Here are 15 crystals of three elements. For each I give the maximum zone-centre phonon frequency without LO shift, density and mean nearest-neighbour distance as I calculated them at the PET-OMat-S+D3(BJ) level with UPET.

\begin{tabular}{lrrrr}
\hline
crystal & structure & max. phonon at Γ, no LO shift (cm⁻¹) & density (g/cm³) & mean nearest-neighbour distance (Å) \\
\hline
HgZnTe2 & P-4m2 & 173.59 & 6.868 & 2.70 \\
Sb2TeSe2 & R3m & 191.09 & 6.250 & 2.91 \\
TaIrS4 & Pmn2\_1 & 414.77 & 7.445 & 2.39 \\
LiIn5Te8 & C2 & 358.35 & 5.571 & 2.77 \\
KBaI3 & Pnma & 124.57 & 3.893 & 3.42 \\
Ga2TeSe & R3m & 284.29 & 5.323 & 2.52 \\
Ga6Se5S & Cm & 316.00 & 4.880 & 2.44 \\
Li2GeO3 & Cmc2\_1 & 775.16 & 3.523 & 1.81 \\
LiAl5S8 & F-43m & 517.26 & 2.699 & 2.30 \\
AlIn2N3 & P-3m1 & 604.26 & 7.376 & 2.20 \\
Li8ZrO6 & R-3 & 695.86 & 3.105 & 1.91 \\
Sc4InN5 & Immm & 628.55 & 5.256 & 2.23 \\
As2Te2Se & R-3m & 228.90 & 6.248 & 2.80 \\
CsInS3 & P2\_1/c & 460.26 & 3.587 & 2.53 \\
Rb3LiGe4 & Pnma & 459.07 & 3.684 & 2.95 \\
\hline
\end{tabular}

I see a general trend: a higher maximum zone-centre phonon frequency without LO shift usually comes with a smaller mean nearest-neighbour distance. Rb3LiGe4 and HgZnTe2 don't fit the trend. Although Rb3LiGe4 has the higher maximum zone-centre phonon frequency without LO shift (459.07 cm⁻¹ versus 173.59 cm⁻¹), its mean nearest-neighbour distance is larger: 2.95 Å against 2.70 Å.

Of all the crystals here, Li2GeO3 has the highest maximum zone-centre phonon frequency without LO shift, 775.16 cm⁻¹, and KBaI3 the lowest maximum zone-centre phonon frequency without LO shift, 124.57 cm⁻¹. If I take only the 5 crystals that contain tellurium, the maximum zone-centre phonon frequency without LO shift averages 247.24 cm⁻¹. The others average 499.58 cm⁻¹.